Computed minimum optical phonon frequency, Grüneisen parameter and Poisson's ratio of crystals of space group Cmcm

Each row is one of 14 crystals of space group Cmcm. The columns hold the minimum optical phonon frequency, Grüneisen parameter and Poisson's ratio. We calculated them in UPET with PET-OMAD-S.

\begin{tabular}{lrrr}
\hline
crystal & min. optical phonon at Γ (cm⁻¹) & Grüneisen parameter at 300 K & Poisson's ratio \\
\hline
BaPb & 34.44 & 1.736 & 0.28 \\
CdSO4 & 46.50 & 0.688 & 0.30 \\
SrSn & 54.29 & 1.508 & 0.25 \\
SrPd & 81.68 & 1.196 & 0.29 \\
Al2Cu & 83.62 & 2.419 & 0.35 \\
CaGe & 88.77 & 1.532 & 0.20 \\
YGe & 99.90 & 1.484 & 0.23 \\
SrSi & 103.82 & 1.479 & 0.23 \\
HfSi & 111.73 & 1.692 & 0.26 \\
HfSi2 & 115.24 & 1.494 & 0.22 \\
ScVO4 & 128.90 & 0.598 & 0.27 \\
ZrSi2 & 161.46 & 1.499 & 0.20 \\
CaSi & 162.95 & 1.318 & 0.20 \\
TiSi2 & 194.98 & 1.466 & 0.20 \\
\hline
\end{tabular}

Compare the Poisson's ratio with the minimum optical phonon frequency. On the whole, a higher Poisson's ratio comes with a lower minimum optical phonon frequency. Compare ScVO4 with CaGe. The Poisson's ratio is 0.27 for ScVO4 and 0.20 for CaGe. By the tendency, you would expect the opposite of what we find: the minimum optical phonon frequency of ScVO4 is higher, 128.90 cm⁻¹ against 88.77 cm⁻¹. Al2Cu and BaPb are another exception. Al2Cu has the higher Poisson's ratio (0.35 against 0.28). Yet its minimum optical phonon frequency is higher: 83.62 cm⁻¹ against 34.44 cm⁻¹.